# Density of states near the Fermi level and work function for films with (10-10) faces

Here are density of states near the Fermi level and work function for 6 films with (10-10) faces. The calculations used PW91 and were carried out in GPAW 26.7.0. Geometries were taken from a PBEsol relaxation done beforehand.

\begin{tabular}{lrrrr}
\hline
crystal & crystal structure & film & DOS within 0.2 eV of the Fermi level (states/eV per atom) & work function (eV) \\
\hline
Ag3Au(10-10) & – & 10 Å, Au at the surface & 0.27 & 4.9 \\
Ag3Pd(10-10) & – & 10 Å, Pd at the surface & 0.31 & 4.8 \\
CuAg3(10-10) & – & 10 Å, Cu at the surface & 0.29 & 4.5 \\
Ag(10-10) & – & 10 Å, Ag at the surface & 0.28 & 4.4 \\
CdAuSn2(10-10) & – & 12 Å, Sn at the surface & 0.39 & 4.1 \\
MgScPtSi(10-10) & P6\_3mc & 7.5 Å & 0.44 & 3.3 \\
\hline
\end{tabular}

The work function ranges from 3.3 eV for MgScPtSi(10-10) to 4.9 eV for Ag3Au(10-10). A larger work function tends to go with a lower density of states near the Fermi level. Compare Ag3Pd(10-10) with Ag(10-10). The work function of Ag3Pd(10-10), 4.8 eV, is larger than the 4.4 eV of Ag(10-10). The density of states near the Fermi level of Ag3Pd(10-10), 0.31 states/eV per atom, is higher than the 0.28 states/eV per atom of Ag(10-10). This goes against the tendency.